For 6 crystals of space group Cc, the table gives the band gap, lattice parameter a and density. These are calculated values, obtained with AM05 in SIESTA 5.4.2.

| crystal | band gap (eV) | a (Å) | density (g/cm³) |
|---|---|---|---|
| Sr2Hf2Pb2As | 0.0 | 9.938 | 8.7 |
| Sr2Hf2Pb2Bi | 0.0 | 10.364 | 9.3 |
| GaInTeS2 | 1.6 | 10.552 | 4.3 |
| Zn4SiS6 | 1.7 | 11.651 | 3.7 |
| Cd4SiS6 | 1.5 | 12.371 | 4.4 |
| Hg4SiS6 | 0.6 | 12.441 | 6.6 |

The density mostly runs against the band gap. Crystals whose band gap is larger generally show a lower density. The 3 crystals that contain silicon have a mean band gap of 1.3 eV. The others average 0.5 eV. In Zn4SiS6 1.7 eV, Cd4SiS6 1.5 eV, Hg4SiS6 0.6 eV, a single element moves down its group from one entry to the next, and each step brings a drop in the band gap.